**Films that contain cobalt, calculated work function, density of states near the Fermi level, maximum atomic spin moment and surface energy**

The 19 films that contain cobalt in the table come with their work function, density of states near the Fermi level, maximum atomic spin moment and surface energy. These are PBEsol results from VASP.

```
crystal,crystal structure,film,work function (eV),DOS within 0.2 eV of the Fermi level (states/eV per atom),max. spin moment of an atom (μB),surface energy (J/m²)
MnCo3(110),P4/mmm,7.9 Å,4.90,1.196,3.531,2.5
MnCo(110),CsCl type,9.9 Å,4.80,1.164,3.218,2.8
Mn2CoNiP2(010),P2_1/m,6.8 Å,4.66,0.732,3.188,2.3
FeCo2Ni3(110),P4mm,6.9 Å,4.81,1.253,2.914,2.7
FeCo(110),CsCl type,7.9 Å,4.98,0.693,2.829,2.6
Fe2Co5(100),C2/m,12.2 Å,4.52,0.955,2.817,2.7
FeCoNi(100),I4mm,3.7 Å,4.43,1.215,2.804,2.7
InFeCo2(110),Heusler,6.2 Å,4.63,0.973,2.794,1.9
MnFe2Co2(001),C2/m,4.4 Å,4.33,1.252,2.635,2.9
FeCo2(001),I4/mmm,21.3 Å,4.69,1.062,2.467,3.1
Co3Ag(100),Pmmn,4.1 Å,4.93,1.133,1.813,1.8
CoNi(110),P4/mmm,3.5 Å,4.91,1.567,1.810,2.7
Co3Pt(111),Cu3Au type,8.3 Å,5.26,1.096,1.806,2.2
Co2Ag(110),I4/mmm,9.4 Å,4.68,0.881,1.782,1.9
Co2Cu(001),P2/m,6.1 Å,5.00,1.036,1.711,1.9
CoNiRu(010),Pmm2,12.5 Å,4.87,1.427,1.619,3.0
ZnCo(11-20),WC type,6.4 Å,4.24,0.842,1.593,1.8
InCo(110),CsCl type,4.3 Å,4.38,1.715,1.223,1.3
CoW(11-20),WC type,5.4 Å,4.32,1.115,0.736,3.0
```

The largest work function in the table belongs to Co3Pt(111), at 5.26 eV. The smallest belongs to ZnCo(11-20), at 4.24 eV. We see no clear pattern between maximum atomic spin moment and work function in this set.